Computed Young's modulus and density of crystals of space group C2/m

All 10 crystals of space group C2/m in the table were calculated in UPET 0.3.1 with PET-OMAD-S, and the Young's modulus and density given are the resulting values.

```json
[
  {"crystal": "HfTiMo2C4", "Young's modulus (GPa)": 432.12, "density (g/cm³)": 9.16},
  {"crystal": "WMoSi4", "Young's modulus (GPa)": 389.00, "density (g/cm³)": 8.14},
  {"crystal": "Hf3Ti4N7", "Young's modulus (GPa)": 379.66, "density (g/cm³)": 9.53},
  {"crystal": "W3Mo5", "Young's modulus (GPa)": 274.22, "density (g/cm³)": 13.83},
  {"crystal": "Zr2Nb4C3", "Young's modulus (GPa)": 153.03, "density (g/cm³)": 7.41},
  {"crystal": "Y2Al2SiGe", "Young's modulus (GPa)": 144.30, "density (g/cm³)": 4.73},
  {"crystal": "BaSr3Li4P4", "Young's modulus (GPa)": 77.47, "density (g/cm³)": 3.42},
  {"crystal": "NaTlSb2Se4", "Young's modulus (GPa)": 50.55, "density (g/cm³)": 6.17},
  {"crystal": "NaTlSb2Te4", "Young's modulus (GPa)": 43.46, "density (g/cm³)": 6.43},
  {"crystal": "K3La2YTe6", "Young's modulus (GPa)": 32.41, "density (g/cm³)": 4.73}
]
```

A higher density tends to go with a higher Young's modulus, although not in every case. One exception is NaTlSb2Te4 against Y2Al2SiGe: NaTlSb2Te4 has the higher density (6.43 g/cm³ against 4.73 g/cm³), yet its Young's modulus is lower, at 43.46 GPa compared with 144.30 GPa. The 3 crystals that contain molybdenum have a mean density of 10.38 g/cm³, compared with 6.06 g/cm³ for the rest.